Computed density of states near the Fermi level, density and mean nearest-neighbour distance across crystals that contain palladium

Calculations with r2SCAN in VASP give the density of states near the Fermi level, density and mean nearest-neighbour distance shown here. The set holds 16 crystals that contain palladium. Mean atomic mass needs no calculation. The formula alone gives it. Whether each crystal can be made is a separate question. Calculations like these leave it open. Some of the crystals exist only on paper.

| crystal | DOS within 0.2 eV of the Fermi level (states/eV per atom) | mean atomic mass (u) | density (g/cm³) | mean nearest-neighbour distance (Å) |
|---|---|---|---|---|
| Cu5PdSn2 (Pm) | 0.3 | 82.7 | 9.529 | 2.6302 |
| InPd3 (Cu3Au type) | 0.8 | 108.5 | 11.220 | 2.8320 |
| Pd4Mo (I4/m) | 0.8 | 104.3 | 11.652 | 2.7210 |
| LuPdGe (P6_3mc) | 0.6 | 118.0 | 10.342 | 2.6654 |
| ZrTi2PdSi4 (Pmmm) | 0.6 | 50.7 | 5.545 | 2.6260 |
| In2Au2PdSb (R3m) | 0.4 | 142.0 | 10.400 | 2.7276 |
| PdPt (P-3m1) | 1.9 | 150.8 | 16.441 | 2.7368 |
| LaPd (Cmcm) | 0.7 | 122.7 | 7.947 | 3.0560 |
| Pd3PtSi2Ge2 (Pm) | 0.2 | 89.5 | 9.541 | 2.4501 |
| PdPt3SiGe3 (Pm) | 0.3 | 117.2 | 12.129 | 2.4648 |
| LaPd2P2 (I4/mmm) | 0.3 | 82.7 | 7.793 | 2.5390 |
| CuPd2Ge (Heusler) | 0.4 | 87.3 | 10.407 | 2.6249 |
| InPd2Ge (Pmn2_1) | 0.3 | 100.1 | 9.447 | 2.5844 |
| PdPtSe2 (P-3m1) | 0.4 | 114.9 | 10.222 | 2.6300 |
| SmGa3Pd (I-4m2) | 1.0 | 93.2 | 8.040 | 2.6733 |
| Co3PdGe4 (Pm) | 0.4 | 71.7 | 8.718 | 2.3487 |

Mean nearest-neighbour distance spans from 2.3487 Å for Co3PdGe4 to 3.0560 Å for LaPd. So LaPd has the largest mean nearest-neighbour distance and Co3PdGe4 the smallest mean nearest-neighbour distance. As a rule, a larger mean nearest-neighbour distance goes with a higher density of states near the Fermi level. Some crystals may not follow it. One exception is Cu5PdSn2 compared with Co3PdGe4. The mean nearest-neighbour distance of Cu5PdSn2 is larger (2.6302 Å against 2.3487 Å). Its density of states near the Fermi level, 0.3 states/eV per atom, is still lower than the 0.4 states/eV per atom of Co3PdGe4. A similar mean nearest-neighbour distance does not mean a similar density of states near the Fermi level. In2Au2PdSb and PdPt show this: 2.7276 Å and 2.7368 Å, but 0.4 states/eV per atom and 1.9 states/eV per atom.